## Crystals of space group P-6m2: Debye temperature, minimum optical phonon frequency, elastic constant C12 and band gap

Calculations with LDA, run in GPAW, supply the Debye temperature, minimum optical phonon frequency, elastic constant C12 and band gap of the 6 crystals of space group P-6m2 in the table.

```
crystal,elastic Debye temperature (K),min. optical phonon at Γ (cm⁻¹),C12 (GPa),band gap (eV)
SrLiAs,319.3,99.12,27,0.59
NaNbSeS,395.9,48.56,49,0.53
CaLiAs,372.0,107.21,35,0.19
BaNaAs,192.5,-26.67,37,0.00
Al3Rh,341.1,103.85,80,0.00
Ba2AgAuBi2,181.0,22.17,50,0.00
```

SrLiAs has the lowest elastic constant C12 of the set and Al3Rh the highest, with 27 GPa and 80 GPa. A higher elastic constant C12 usually goes with a smaller band gap, although the trend is not strict. One exception involves NaNbSeS and CaLiAs. Although NaNbSeS has the higher elastic constant C12, with 49 GPa against 35 GPa, its band gap of 0.53 eV is larger than that of CaLiAs, 0.19 eV.

The table lists imaginary phonon frequencies as negative numbers. Any negative entry therefore marks a structure that is not stable in the form given.